Listed here are 8 arsenic-doped crystals together with their maximum atomic spin moment, gap between filled and empty levels and substitution energy, each obtained from an r2SCAN calculation in GPAW.

| crystal | crystal structure | defect | max. spin moment of an atom (μB) | gap between filled and empty levels (eV) | substitution energy (eV) |
|---|---|---|---|---|---|
| Al2Se3 | R3 | As-doped, cell of 40 atoms | 0.05 | 0.0 | 1.1 |
| CaSe | rock salt | As-doped, cell of 32 atoms | 0.23 | 0.0 | 3.3 |
| Li2Se | antifluorite | As-doped, cell of 48 atoms | 0.23 | 0.0 | 3.3 |
| Sn2SeO3 | R-3m | As-doped, cell of 24 atoms | 0.27 | 0.2 | 2.3 |
| NaAlTeS | Pmm2 | As-doped, cell of 32 atoms | 0.25 | 0.3 | 0.6 |
| CsAgC2 | P4_2/mmc | As-doped, cell of 32 atoms | 0.19 | 0.3 | 1.7 |
| SrCaO2 | R-3m | As-doped, cell of 28 atoms | 0.29 | 0.4 | 7.0 |
| SiGe3O8 | Cmmm | As-doped, cell of 24 atoms | 0.28 | 0.9 | 8.5 |

For the 4 crystals in the table that contain selenium, the mean gap between filled and empty levels comes to 0.1 eV. The remaining crystals have a mean of 0.5 eV. In general, the maximum atomic spin moment tends to be larger where the gap between filled and empty levels is larger, though not in every case. Not every pair follows the pattern. For As-doped CsAgC2 and As-doped CaSe, the gaps between filled and empty levels are 0.3 eV and 0.0 eV, so As-doped CsAgC2 has the larger gap between filled and empty levels, yet the maximum atomic spin moments are 0.19 μB and 0.23 μB, and the maximum atomic spin moment of As-doped CsAgC2 is the smaller one.

These are neutral defects, and the energies assume that atoms are exchanged with the pure elements.